For 17 films with (100) faces, the mean nearest-neighbour distance and electron affinity were calculated with PBE in the unnamed code. The results are given in the following table.

```
crystal         crystal structure    film  mean nearest-neighbour distance (Å)  electron affinity (eV)
La4S3N2(100)                 Pnnm  13.6 Å                                2.500                     2.5
BaCdPF(100)                P4/nmm   6.6 Å                                2.572                     2.9
Y2ScInN4(100)              I4/mmm   4.8 Å                                2.234                     2.8
HfO2(100)                P4_2/nmc  10.8 Å                                2.037                     2.0
MgCoO2(100)                Pmn2_1   6.6 Å                                1.895                     3.8
Ta2O5(100)                   Cmmm   3.9 Å                                1.889                     3.8
Sr2NiMoO6(100)               I4/m   5.6 Å                                1.956                     3.5
Sc3GaN4(100)               I4/mmm   9.0 Å                                2.162                     2.9
ZnCu2PbS4(100)                I-4   5.5 Å                                2.294                     4.3
SrClF(100)                 P4/nmm   4.2 Å                                2.583                     2.1
Nb2S5(100)                     C2  11.7 Å                                2.280                     5.6
Cd5Se4S(100)                 Imm2   8.7 Å                                2.585                     4.4
Li3PSe2S2(100)            P-42_1m  15.4 Å                                2.271                     4.1
Sr2HfSnO6(100)               I4/m   8.7 Å                                2.123                     3.5
SrCu2O3(100)                 Pmmn   8.0 Å                                1.990                     4.2
PbSbClO2(100)                Cmcm  11.4 Å                                2.311                     4.2
Sr2HfRuO6(100)               I4/m   8.5 Å                                2.074                     4.2
```

The values of mean nearest-neighbour distance do not follow those of electron affinity in any recognizable pattern here. Of the crystals in the table, Cd5Se4S(100) has the largest mean nearest-neighbour distance, at 2.585 Å, and Ta2O5(100) has the smallest, at 1.889 Å.